**Bulk modulus, formation energy, Young's modulus and volume per atom of crystals that contain tin**

This table holds the calculated bulk modulus, formation energy, Young's modulus and volume per atom of 6 crystals that contain tin. The calculations were done in GPAW at the PBEsol level.

```json
[
  {"crystal": "Si3SnO8", "structure": "C2", "bulk modulus (GPa)": 12.4, "formation energy (eV/atom)": -2.411, "Young's modulus (GPa)": 43, "volume per atom (Å³)": 15.4},
  {"crystal": "Zn3Sn", "structure": "Cu3Au type", "bulk modulus (GPa)": 69.0, "formation energy (eV/atom)": 0.132, "Young's modulus (GPa)": 24, "volume per atom (Å³)": 17.3},
  {"crystal": "AuSn", "structure": "P4/mmm", "bulk modulus (GPa)": 92.9, "formation energy (eV/atom)": -0.070, "Young's modulus (GPa)": 17, "volume per atom (Å³)": 21.2},
  {"crystal": "NaSn3", "structure": "Cu3Au type", "bulk modulus (GPa)": 43.6, "formation energy (eV/atom)": -0.143, "Young's modulus (GPa)": 35, "volume per atom (Å³)": 25.5},
  {"crystal": "SiGeSn2Se4S4", "structure": "C2", "bulk modulus (GPa)": 17.2, "formation energy (eV/atom)": -0.361, "Young's modulus (GPa)": 26, "volume per atom (Å³)": 26.7},
  {"crystal": "SiSn", "structure": "Imm2", "bulk modulus (GPa)": 60.9, "formation energy (eV/atom)": 0.145, "Young's modulus (GPa)": 89, "volume per atom (Å³)": 26.8}
]
```

Crystals with a higher bulk modulus mostly have a higher formation energy as well. An exception: AuSn has a bulk modulus of 92.9 GPa and SiSn one of 60.9 GPa, so the bulk modulus of AuSn is higher. Even so, the formation energy of AuSn (-0.070 eV/atom) is lower than that of SiSn (0.145 eV/atom). Of all crystals here, Si3SnO8 comes out with the lowest formation energy, -2.411 eV/atom. At the other end is SiSn, with 0.145 eV/atom. Among the entries, 3 crystals contain silicon. Their formation energy averages -0.876 eV/atom, and that of the other crystals -0.027 eV/atom.